Calculated volume per atom and minimum direct gap for crystals of space group C2/m

The table below covers 11 crystals of space group C2/m. Its columns give the volume per atom and minimum direct gap. None of these values was measured. They come from PBE calculations in SIESTA 5.4.2. The mean atomic mass is listed for comparison. It is worked out from the formula alone.

| crystal | mean atomic mass (u) | volume per atom (Å³) | minimum direct gap (eV) |
|---|---|---|---|
| K3GaO3 | 33.57 | 18.67 | 2.6 |
| Sr2TaInN4 | 65.88 | 14.57 | 1.1 |
| Nb2O5 | 37.97 | 14.34 | 2.7 |
| Na3GaO3 | 26.67 | 14.22 | 2.4 |
| Cu7AgO4 | 51.39 | 13.81 | 0.5 |
| Sr2TaAlO6 | 47.92 | 12.18 | 3.6 |
| Ca2TiPtO6 | 41.91 | 11.56 | 1.1 |
| ScAlO3 | 23.99 | 11.50 | 4.3 |
| Li5SbO5 | 21.50 | 10.28 | 2.7 |
| Al2O3 | 20.39 | 9.66 | 4.7 |
| Li2CO3 | 12.31 | 9.08 | 4.6 |

In most cases a larger volume per atom goes with a higher mean atomic mass. Compare K3GaO3 with Cu7AgO4. The volume per atom is 18.67 Å³ for K3GaO3 and 13.81 Å³ for Cu7AgO4. By the tendency, you would expect the opposite of what we find: the mean atomic mass of K3GaO3 is lower, 33.57 u against 51.39 u.

The same happens with Na3GaO3 and Ca2TiPtO6. Na3GaO3 has a larger volume per atom than Ca2TiPtO6 (14.22 Å³ vs. 11.56 Å³). But the mean atomic mass of Na3GaO3 is lower: 26.67 u vs. 41.91 u. The largest volume per atom belongs to K3GaO3 (18.67 Å³). The smallest volume per atom belongs to Li2CO3 (9.08 Å³).